**Computed surface energy and mean nearest-neighbour distance of films that contain aluminium**

The table lists the surface energy and mean nearest-neighbour distance of 12 films that contain aluminium, calculated with PET-OMAD-S in UPET.

| crystal | crystal structure | film | surface energy (J/m²) | mean nearest-neighbour distance (Å) |
|---|---|---|---|---|
| AlGaInAs3(100) | Imm2 | 6.2 Å | 0.66 | 2.491 |
| Ta2AlCu(110) | Pmmm | 4.6 Å | 2.02 | 2.656 |
| AlGeAsSe(110) | P4/mmm | 10.9 Å | 0.29 | 2.576 |
| Zr2AlN(10-10) | P6_3/mmc | 5.6 Å | 1.97 | 2.314 |
| Al2O3(0001) | P3_121 | 8.3 Å | 1.48 | 1.711 |
| Al2Pt(111) | antifluorite | 10.2 Å | 1.20 | 2.511 |
| Al6In(100) | C2/m | 4.7 Å | 0.90 | 2.772 |
| TiTaAl4(010) | Amm2 | 7.9 Å | 1.90 | 2.721 |
| Al2CuRu(110) | P4/mmm | 6.5 Å | 1.84 | 2.538 |
| Al4C3(11-20) | R-3m | 6.7 Å | 1.94 | 1.951 |
| Al2Cu(101) | I4/mcm | 3.8 Å | 1.28 | 2.468 |
| AlGa4P5(11-20) | R3m | 3.9 Å | 0.75 | 2.285 |

The mean nearest-neighbour distance and the surface energy did not follow each other in any evident way. A close match in mean nearest-neighbour distance between Zr2AlN(10-10) (2.314 Å) and AlGa4P5(11-20) (2.285 Å) was not reflected in the surface energy, which was 1.97 J/m² and 0.75 J/m², respectively.